**Table of densities of states near the Fermi level for crystals that contain tungsten**

For 16 crystals that contain tungsten, the densities of states near the Fermi level were calculated with PBE using FLEUR. The results are given in the table. The structures used in these calculations had previously been relaxed with PBEsol. Values of the mean atomic mass were obtained from the formula, not from the calculations.

| crystal | mean atomic mass (u) | DOS within 0.2 eV of the Fermi level (states/eV per atom) |
|---|---|---|
| Ti2CuW3 (C2) | 118.5 | 1.04 |
| Ru3W (Cu3Au type) | 121.8 | 0.87 |
| Ni2CuW (Heusler) | 91.2 | 0.85 |
| RuW7 (Im-3m) | 173.5 | 0.72 |
| HfWO4 (P4/mmm) | 71.1 | 0.69 |
| ReW4 (R-3m) | 184.3 | 0.65 |
| TiWO4 (Cmmm) | 49.3 | 0.59 |
| NbWC2 (Imm2) | 75.2 | 0.56 |
| W3Mo4 (R3m) | 133.6 | 0.54 |
| ZrHfW2Mo2 (Imm2) | 138.2 | 0.49 |
| TaW2Mo3 (Pm) | 139.4 | 0.45 |
| ZrHf2WN4 (P-3m1) | 86.0 | 0.44 |
| WMoC (I-4m2) | 97.3 | 0.41 |
| W2Si3C5 (P3m1) | 51.2 | 0.35 |
| WMoN2 (P3m1) | 77.0 | 0.34 |
| Ta2WCN2 (P3m1) | 97.6 | 0.11 |

The density of states near the Fermi level ranges from 0.11 states/eV per atom for Ta2WCN2 to 1.04 states/eV per atom for Ti2CuW3. The data give no indication of a systematic dependence of the density of states near the Fermi level on the mean atomic mass. A mean density of states near the Fermi level of 0.30 states/eV per atom is found for the 3 crystals that contain nitrogen, and one of 0.63 states/eV per atom for the rest.